For 9 point defects in crystals that contain oxygen, the table gives the distance to the site's neighbours and change in volume per atom that MACE yields at the MACE-MPA-0+D3(BJ) level.

```json
[
  {"crystal": "GaHO2", "crystal structure": "Pnma", "defect": "25% Pb", "mean distance to neighbours (Å)": 2.34, "change in volume (%)": 12.8},
  {"crystal": "Li2NbCo3O8", "crystal structure": "P6_3mc", "defect": "Sn-doped, cell of 28 atoms", "mean distance to neighbours (Å)": 2.08, "change in volume (%)": 6.4},
  {"crystal": "BaTiO3", "crystal structure": "R3m", "defect": "Sr-doped, cell of 35 atoms", "mean distance to neighbours (Å)": 2.33, "change in volume (%)": 6.1},
  {"crystal": "Ta3NbO10", "crystal structure": "Cm", "defect": "5% N", "mean distance to neighbours (Å)": 2.00, "change in volume (%)": 0.2},
  {"crystal": "GaInO3", "crystal structure": "R32", "defect": "Ge-doped, cell of 40 atoms", "mean distance to neighbours (Å)": 1.96, "change in volume (%)": 0.1},
  {"crystal": "MgZnO2", "crystal structure": "Cm", "defect": "16.7% Cu", "mean distance to neighbours (Å)": 2.00, "change in volume (%)": 0.1},
  {"crystal": "SrTiO3", "crystal structure": "P4/mmm", "defect": "16.7% V, +1.5% biaxial strain in the (001) plane", "mean distance to neighbours (Å)": 1.95, "change in volume (%)": -0.3},
  {"crystal": "ZrO2", "crystal structure": "P2_1/c", "defect": "Pt-doped, cell of 24 atoms", "mean distance to neighbours (Å)": 2.19, "change in volume (%)": -0.3},
  {"crystal": "MgZn4O5", "crystal structure": "R3m", "defect": "6.25% Al", "mean distance to neighbours (Å)": 1.80, "change in volume (%)": -0.7}
]
```

Where the change in volume per atom is larger, the distance to the site's neighbours is usually larger too. Ta3NbO10 with 5% N and Pt-doped ZrO2 run against this tendency: Ta3NbO10 with 5% N has the larger change in volume per atom of the two (0.2 % against -0.3 %), yet its distance to the site's neighbours, 2.00 Å, is smaller than that of Pt-doped ZrO2, 2.19 Å.